**Log entry, crystals that contain gallium: band gaps**

We ran LAK calculations in VASP on 10 crystals that contain gallium and collected their band gaps in the table below. The atomic positions and cell shapes used here were obtained earlier with LDA. Unlike the other columns, the mean atomic mass is simply worked out from the formula. These results do not show whether all the crystals here can be made. Some of them exist only on paper.

```
crystal,structure,band gap (eV),mean atomic mass (u)
Ga5Sb4As,P4/mmm,0.000,91.1
AlGa3Sb4,R3m,0.935,90.4
GaAlSb2,F-43m,0.990,85.1
Ga6AsP2N3,P31m,0.000,49.8
AlGa2In3N6,P31m,1.421,49.6
Al2GaIn3N6,P31m,1.639,46.0
AlGaAs4P3N3,P3m1,0.000,44.3
GaB2SbN2,P3m1,0.000,40.2
GaSiGeO6,P2,0.000,29.6
GaB2PN2,P3m1,1.194,25.1
```

If we take only the 3 crystals that contain arsenic, the band gap averages 0.000 eV. Over the remaining crystals it averages 0.883 eV. Do not look for a trend between the band gap and the mean atomic mass here, because the table does not show one.